**Table of effective electron mass and effective hole mass for crystals of space group P3m1**

The table lists the effective electron mass and effective hole mass of 9 crystals of space group P3m1, calculated with PBE in CP2K. The mean atomic mass listed in the table follows from the formula of each crystal rather than from the computed results. These calculations give no indication of whether every crystal listed can be made. Some of the crystals exist only on paper.

```
crystal       mean atomic mass (u)  electron mass (mₑ)  hole mass (mₑ)
Ga4As3P                         67                0.03             0.1
Al3GaSb4                        80                0.05             0.1
GeSnC2                          54                0.32             0.4
Zn6Hg2SeS7                      69                0.11             0.5
Si7GeC8                         23                0.37             0.6
HfSi7C8                         29                1.01             0.9
AlB3N4                          14                0.74             1.0
Ba2SrZr2SnO9                    54                0.76             1.2
Hf2TiSnO8                       54                1.26             1.6
```

At the upper end of the range of effective electron mass lies Hf2TiSnO8 with 1.26 mₑ. At the lower end lies Ga4As3P with 0.03 mₑ. In general, a larger effective electron mass goes with a larger effective hole mass in this table, although the relation does not hold for every pair. An exception to this tendency is GeSnC2: its effective electron mass is larger than that of Zn6Hg2SeS7 (0.32 mₑ against 0.11 mₑ), yet its effective hole mass is smaller (0.4 mₑ against 0.5 mₑ). The average effective electron mass differs between the 3 crystals that contain tin (0.78 mₑ) and the rest of the table (0.39 mₑ).